The minimum direct gaps shown below were computed for 11 crystals that contain lanthanum using PBE0 in VASP. The structures used here had previously been relaxed with r2SCAN. The mean atomic mass simply reflects the formula of each crystal and is not a calculated result.

| crystal | structure | minimum direct gap (eV) | mean atomic mass (u) |
|---|---|---|---|
| LaAg2BiSe2O2 | P4mm | 2.0 | 94.20 |
| LaYSc2O6 | P-3m1 | 5.7 | 41.37 |
| La2YAl3O9 | P-3m1 | 5.8 | 39.44 |
| La4LuSc3O12 | P-1 | 6.6 | 52.87 |
| La4PdO8 | Cmmm | 3.5 | 60.77 |
| LaTaO4 | P2/c | 6.6 | 63.98 |
| NaLaHfTiO6 | F-43m | 4.7 | 48.43 |
| LaSc6InN8 | C2/m | 1.4 | 39.72 |
| LiLaHfTiO6 | F-43m | 4.7 | 46.82 |
| KLaHfTiO6 | F-43m | 4.6 | 50.04 |
| LaAg2SbSe2O2 | P4mm | 1.6 | 83.29 |

Consider La2YAl3O9 and LaSc6InN8: their mean atomic masses nearly coincide (39.44 u and 39.72 u), whereas the minimum direct gap is 5.8 eV for the former and 1.4 eV for the latter. The minimum direct gap does not follow the mean atomic mass in any recognizable way across these crystals.

It should be kept in mind that such calculations say nothing about whether every one of these crystals can be synthesised. Some are known only on paper.